## Computed elastic constant C13, shear modulus and minimum optical phonon frequency for a set of crystals of space group P3m1 that contain lead

This table gives elastic constant C13, shear modulus and minimum optical phonon frequency for 14 crystals of space group P3m1 that contain lead. The values are not measured. They were calculated with SevenNet-l3i5, using SevenNet.

```
crystal     C13 (GPa)  shear modulus (GPa)  min. optical phonon at Γ (cm⁻¹)
GeSnPbC         30.43                14.13                               35
Si11Pb          46.49                31.81                               37
Zr2HfPb3O9      71.49                49.46                               30
Si5SnPbC5       50.18                54.33                               33
Ge3Sn4Pb        40.46                10.51                               22
Si7Ge4PbC4      69.74                23.42                               22
Si7PbC8         99.43               106.54                               57
Si2Sn3Pb3       33.35                 8.78                               18
K2Pb2CS          6.75                10.35                               23
Ge3Pb           41.68                13.64                               40
HgPbTe2         19.03                 3.38                               13
Si2SnPbC2       49.43                16.56                               25
GeSnPb2         40.34                 5.42                               16
Si3Pb4C         33.97                11.84                               21
```

- Among these crystals, the minimum optical phonon frequency ranges from 13 cm⁻¹ for HgPbTe2 to 57 cm⁻¹ for Si7PbC8.
- Crystals with a higher shear modulus mostly have a higher minimum optical phonon frequency as well. This is a tendency, not a strict rule.
- Compare Zr2HfPb3O9 and Ge3Pb. Zr2HfPb3O9 has the higher shear modulus, 49.46 GPa against 13.64 GPa. Its minimum optical phonon frequency, however, is lower: 30 cm⁻¹ against 40 cm⁻¹.